### Computed band gap and net spin moment per atom of crystals that contain iron

HSE06 calculations in the unnamed plane-wave code supplied the band gap and net spin moment per atom of the 10 crystals that contain iron in the following table. The structures used here come from an earlier relaxation carried out with PBE. Mean atomic masses were obtained from the formulae rather than computed.

| crystal | structure | band gap (eV) | net moment per atom (μB) | mean atomic mass (u) |
|---|---|---|---|---|
| FeAuTeO | Cmme | 0.000 | 0.000 | 99.10 |
| AlFe6BiN2 | Fm-3m | 0.000 | 1.455 | 59.90 |
| Ba2FeMoO6 | Fm-3m | 0.000 | 0.400 | 52.24 |
| MnFe7N2 | P4/mmm | 0.000 | 2.369 | 47.39 |
| BaCaNbFeO6 | F-43m | 2.743 | 0.500 | 42.22 |
| FeN | rock salt | 0.000 | 2.156 | 34.93 |
| FeCoO3 | R3c | 2.797 | 1.000 | 32.55 |
| FeF2 | rutile | 3.577 | 0.000 | 31.28 |
| CrFeO3 | R-3 | 2.500 | 0.400 | 31.17 |
| Na3LiFe4O8 | P1 | 4.592 | 0.000 | 26.71 |

The band gap and the mean atomic mass broadly run against each other: crystals whose band gap is larger mostly have a lower mean atomic mass. The tendency fails for FeCoO3 relative to CrFeO3: the band gap is larger for FeCoO3 (2.797 eV, as against 2.500 eV), whereas the mean atomic mass is higher (32.55 u, as against 31.17 u). Averaged over the 3 crystals that contain nitrogen, the band gap is 0.000 eV, against 2.316 eV for the others.